## Calculated formation energy, density and volume per atom of crystals that contain tin

Below are calculated values of the formation energy, density and volume per atom for 16 crystals that contain tin. The method is PBEsol, and the program is GPAW 26.7.0. The column with the mean atomic mass is not a computed result. It is derived from the formula.

```json
[
  {"crystal": "Rb2SnI6", "structure": "Fm-3m", "formation energy (eV/atom)": -1.09, "density (g/cm³)": 4.6, "volume per atom (Å³)": 41.8, "mean atomic mass (u)": 117},
  {"crystal": "GeSnTe2", "structure": "Pm", "formation energy (eV/atom)": -0.18, "density (g/cm³)": 6.4, "volume per atom (Å³)": 28.9, "mean atomic mass (u)": 112},
  {"crystal": "Y2ZnPdSn4", "structure": "P4/mmm", "formation energy (eV/atom)": -0.59, "density (g/cm³)": 7.9, "volume per atom (Å³)": 21.8, "mean atomic mass (u)": 103},
  {"crystal": "FePdSn2", "structure": "P6/mmm", "formation energy (eV/atom)": -0.23, "density (g/cm³)": 8.8, "volume per atom (Å³)": 18.8, "mean atomic mass (u)": 100},
  {"crystal": "Cu5PdSn2", "structure": "Pm", "formation energy (eV/atom)": -0.14, "density (g/cm³)": 9.7, "volume per atom (Å³)": 14.2, "mean atomic mass (u)": 83},
  {"crystal": "Ba2SnS3", "structure": "P-3m1", "formation energy (eV/atom)": -1.53, "density (g/cm³)": 4.6, "volume per atom (Å³)": 29.3, "mean atomic mass (u)": 82},
  {"crystal": "HfSnPb2O6", "structure": "P4/m", "formation energy (eV/atom)": -2.01, "density (g/cm³)": 9.9, "volume per atom (Å³)": 13.6, "mean atomic mass (u)": 81},
  {"crystal": "CdHgSnS4", "structure": "I-4", "formation energy (eV/atom)": -0.40, "density (g/cm³)": 5.4, "volume per atom (Å³)": 24.8, "mean atomic mass (u)": 80},
  {"crystal": "Fe2Sn", "structure": "Cmmm", "formation energy (eV/atom)": 0.28, "density (g/cm³)": 9.1, "volume per atom (Å³)": 14.0, "mean atomic mass (u)": 77},
  {"crystal": "NbSnPb2O6", "structure": "P4/mmm", "formation energy (eV/atom)": -1.73, "density (g/cm³)": 8.9, "volume per atom (Å³)": 13.4, "mean atomic mass (u)": 72},
  {"crystal": "Si5Ge3Sn2", "structure": "Cm", "formation energy (eV/atom)": 0.06, "density (g/cm³)": 4.2, "volume per atom (Å³)": 23.3, "mean atomic mass (u)": 60},
  {"crystal": "Ti2SnPbO6", "structure": "I4mm", "formation energy (eV/atom)": -2.35, "density (g/cm³)": 6.6, "volume per atom (Å³)": 12.9, "mean atomic mass (u)": 52},
  {"crystal": "TiSnS4", "structure": "Cmmm", "formation energy (eV/atom)": -0.75, "density (g/cm³)": 3.9, "volume per atom (Å³)": 21.0, "mean atomic mass (u)": 49},
  {"crystal": "Zn2GeSnN4", "structure": "Pc", "formation energy (eV/atom)": -0.16, "density (g/cm³)": 6.4, "volume per atom (Å³)": 12.3, "mean atomic mass (u)": 47},
  {"crystal": "Mg2HfSnO6", "structure": "R3", "formation energy (eV/atom)": -2.66, "density (g/cm³)": 6.4, "volume per atom (Å³)": 11.4, "mean atomic mass (u)": 44},
  {"crystal": "SrZrTiSnO6", "structure": "F-43m", "formation energy (eV/atom)": -2.81, "density (g/cm³)": 5.7, "volume per atom (Å³)": 12.9, "mean atomic mass (u)": 44}
]
```

The volume per atom ranges from 11.4 Å³ for Mg2HfSnO6 to 41.8 Å³ for Rb2SnI6. The table shows a link between the two properties. A higher mean atomic mass mostly comes with a larger volume per atom.

The tendency fails for FePdSn2 and CdHgSnS4. Of the two, FePdSn2 has the higher mean atomic mass, with 100 u against 80 u. But the volume per atom of FePdSn2 is smaller: 18.8 Å³ against 24.8 Å³. Likewise, Cu5PdSn2 has a higher mean atomic mass than Si5Ge3Sn2 (83 u and 60 u). Its volume per atom does not follow. It is smaller, with 14.2 Å³ for Cu5PdSn2 and 23.3 Å³ for Si5Ge3Sn2. If only the 5 crystals that contain oxygen are counted, the mean volume per atom is 12.8 Å³. The other crystals give a mean of 22.7 Å³.